The table below collects the mean nearest-neighbour distance and surface energy for 13 films with (001) faces. Every value comes from a PET-OMAD-S calculation carried out in UPET.

| crystal | crystal structure | film | mean nearest-neighbour distance (Å) | surface energy (J/m²) |
|---|---|---|---|---|
| TaC(001) | rock salt | 8.9 Å | 2.14 | 1.6 |
| ZnWO4(001) | P2/c | 7.4 Å | 1.84 | 1.2 |
| Cu(001) | fcc | 3.6 Å | 2.46 | 1.9 |
| BeAu(001) | P2_13 | 9.3 Å | 2.38 | 1.3 |
| PtP2(001) | Pa-3 | 8.5 Å | 2.24 | 1.5 |
| CdO(001) | rock salt | 4.7 Å | 2.33 | 0.6 |
| Si(001) | I4_1/amd | 7.2 Å | 2.42 | 1.2 |
| Ta2NbC3(001) | Immm | 19.0 Å | 2.18 | 3.5 |
| GaPd2(001) | Pnma | 7.8 Å | 2.51 | 1.6 |
| MoGe2(001) | I4/mmm | 16.4 Å | 2.65 | 1.6 |
| Ru2SiGe(001) | P2_1 | 14.5 Å | 2.39 | 2.4 |
| Ru(001) | fcc | 9.4 Å | 2.59 | 3.3 |
| InI(001) | Cmcm | 11.7 Å | 3.20 | 0.2 |

The mean nearest-neighbour distance ranges from 1.84 Å for ZnWO4(001) up to 3.20 Å for InI(001). No clear trend connects the mean nearest-neighbour distance with the surface energy here. Although the mean nearest-neighbour distance of TaC(001) is close to that of Ta2NbC3(001), at 2.14 Å compared with 2.18 Å, the two crystals have clearly different surface energies, 1.6 J/m² for TaC(001) and 3.5 J/m² for Ta2NbC3(001).